## Computed work function and density of states near the Fermi level of films with (110) faces

We calculated the work function and density of states near the Fermi level of 6 films with (110) faces. The method was BLYP, and the program was Quantum ESPRESSO 7.5. The results are in the table. A prior relaxation with PBEsol supplied the crystal structures.

```
crystal          crystal structure                    film  work function (eV)  DOS within 0.2 eV of the Fermi level (states/eV per atom)
Al4CoPtRu2(110)             P4/mmm                  10.5 Å                 4.5                                                       0.55
Al2CoNi(110)                     –  8 Å, Al at the surface                 4.4                                                       0.62
AlInCoNi(110)                    –  8 Å, In at the surface                 3.8                                                       0.59
Pd3Sn10Pb2(110)                  –  8 Å, Pb at the surface                 3.6                                                       0.45
ZrHfN2(110)                 P4/mmm                   9.0 Å                 2.3                                                       0.44
HfTiN2(110)                 P4/mmm                   8.8 Å                 2.1                                                       0.53
```

A larger work function generally went with a higher density of states near the Fermi level. This was a tendency, not a strict rule. An exception appeared with Al4CoPtRu2(110). Its work function of 4.5 eV exceeded the 4.4 eV of Al2CoNi(110). Its density of states near the Fermi level of 0.55 states/eV per atom was nonetheless lower than that of Al2CoNi(110), which was 0.62 states/eV per atom. Among the crystals that contain aluminium, 3 in all, the density of states near the Fermi level averaged 0.59 states/eV per atom. The remaining crystals averaged 0.47 states/eV per atom.